**Calculated Fermi velocity, mean nearest-neighbour distance and density of states near the Fermi level of crystals of the Cu3Au type**

We compute the Fermi velocity, mean nearest-neighbour distance and density of states near the Fermi level of 10 crystals of the Cu3Au type with PBEsol, using VASP, and collect the results in the table below. The mean atomic mass does not come from the calculations but follows directly from the formula.

\begin{tabular}{lrrrr}
\hline
crystal & mean atomic mass (u) & mean Fermi velocity (×10⁵ m/s) & mean nearest-neighbour distance (Å) & DOS within 0.2 eV of the Fermi level (states/eV per atom) \\
\hline
CaHg3 & 160 & 8.492 & 3.24 & 0.47 \\
TaHg3 & 196 & 6.262 & 3.02 & 0.32 \\
LaPt3 & 181 & 4.353 & 2.95 & 0.61 \\
GdRu3 & 115 & 4.028 & 2.82 & 1.29 \\
Nb3Ag & 97 & 3.849 & 2.90 & 1.26 \\
Ta3Ag & 163 & 3.790 & 2.91 & 1.16 \\
V3Ag & 65 & 2.423 & 2.70 & 1.64 \\
TiFe3 & 54 & 2.415 & 2.53 & 1.38 \\
Ni3P & 52 & 2.259 & 2.44 & 0.97 \\
Li3Ti & 17 & 1.183 & 2.92 & 1.80 \\
\hline
\end{tabular}

A higher Fermi velocity mostly goes with a larger mean nearest-neighbour distance in this set. The trend does not hold for GdRu3 and Li3Ti. Although the Fermi velocity of GdRu3 is higher (4.028 ×10⁵ m/s against 1.183 ×10⁵ m/s), its mean nearest-neighbour distance is smaller (2.82 Å against 2.92 Å). In the series V3Ag 2.70 Å, Nb3Ag 2.90 Å, Ta3Ag 2.91 Å, one element moves down its group of the periodic table, and the mean nearest-neighbour distance increases with every step. The mean nearest-neighbour distance ranges from 2.44 Å for Ni3P to 3.24 Å for CaHg3.